The table below lists the bulk modulus and Young's modulus of 15 crystals of space group P3m1, calculated with PBE+D3 in CP2K.

```json
[
  {"crystal": "LuBiO3", "bulk modulus (GPa)": 129.37, "Young's modulus (GPa)": 72.28},
  {"crystal": "GaInAsN", "bulk modulus (GPa)": 83.84, "Young's modulus (GPa)": 83.02},
  {"crystal": "Al3AsP2", "bulk modulus (GPa)": 79.00, "Young's modulus (GPa)": 115.48},
  {"crystal": "CdZnS2", "bulk modulus (GPa)": 65.79, "Young's modulus (GPa)": 60.86},
  {"crystal": "Al2SbAs", "bulk modulus (GPa)": 58.95, "Young's modulus (GPa)": 85.07},
  {"crystal": "AlTlAsP", "bulk modulus (GPa)": 58.35, "Young's modulus (GPa)": 74.15},
  {"crystal": "ZnCdSe2", "bulk modulus (GPa)": 54.98, "Young's modulus (GPa)": 50.70},
  {"crystal": "Cd2Hg2SeS3", "bulk modulus (GPa)": 53.92, "Young's modulus (GPa)": 37.87},
  {"crystal": "AlIn3SbAs3", "bulk modulus (GPa)": 50.82, "Young's modulus (GPa)": 62.68},
  {"crystal": "Cd3TeSeS", "bulk modulus (GPa)": 48.09, "Young's modulus (GPa)": 34.23},
  {"crystal": "Hg3TeSeS", "bulk modulus (GPa)": 46.44, "Young's modulus (GPa)": 28.56},
  {"crystal": "ZnCdTe2", "bulk modulus (GPa)": 43.04, "Young's modulus (GPa)": 43.40},
  {"crystal": "Ag2PbAsI", "bulk modulus (GPa)": 34.24, "Young's modulus (GPa)": 18.89},
  {"crystal": "SiPb3", "bulk modulus (GPa)": 27.88, "Young's modulus (GPa)": 27.49},
  {"crystal": "Al2GePbI2", "bulk modulus (GPa)": 26.55, "Young's modulus (GPa)": 25.34}
]
```

At 129.37 GPa, the bulk modulus of LuBiO3 is the highest listed, whereas that of Al2GePbI2, at 26.55 GPa, is the lowest. The Young's modulus and the bulk modulus move largely in step, and a higher bulk modulus is found mostly among the crystals whose Young's modulus is higher.

Not every pair follows it, however. For Al2SbAs the Young's modulus is 85.07 GPa and for LuBiO3 it is 72.28 GPa, so Al2SbAs has the higher Young's modulus, but its bulk modulus of 58.95 GPa is lower than the 129.37 GPa found for LuBiO3. Taking only the 3 crystals that contain lead, the bulk modulus averages 29.56 GPa, whereas the others average 64.38 GPa.